The mean nearest-neighbour distances reported here for 12 crystals of three elements are calculated values. They were obtained with SevenNet, using SevenNet-0+D3(BJ). The mean atomic mass is given for reference and is derived from the chemical formula alone.

```
crystal  structure  mean nearest-neighbour distance (Å)  mean atomic mass (u)
LaTeF       P4/nmm                                2.810                 95.17
Y2Te2O       P-6m2                                2.713                 89.80
ZrSeS         P3m1                                2.607                 67.42
ZnSn7O8         Cm                                2.171                 64.02
AlI3O9        P6_3                                1.844                 42.44
ScInO3        C2/m                                2.059                 41.55
LiInO2    P4_12_12                                1.972                 38.44
GaAsO4      P3_121                                1.738                 34.77
AlGaO3         R-3                                1.888                 28.94
Si3SnO8       Cmmm                                1.812                 27.58
Si5GeN8       R-3m                                1.817                 23.22
Si3CO8          C2                                1.527                 18.69
```

The mean nearest-neighbour distance is largest for LaTeF (2.810 Å) and smallest for Si3CO8 (1.527 Å). Where the mean nearest-neighbour distance is larger, the mean atomic mass is mostly higher too.

An exception to this trend is LiInO2: its mean nearest-neighbour distance is larger than that of AlI3O9 (1.972 Å vs 1.844 Å), yet its mean atomic mass is lower (38.44 u vs 42.44 u). Si5GeN8 and GaAsO4 constitute a further exception. The mean nearest-neighbour distance of Si5GeN8 (1.817 Å) is larger than that of GaAsO4 (1.738 Å), but its mean atomic mass (23.22 u) is lower than that of GaAsO4 (34.77 u).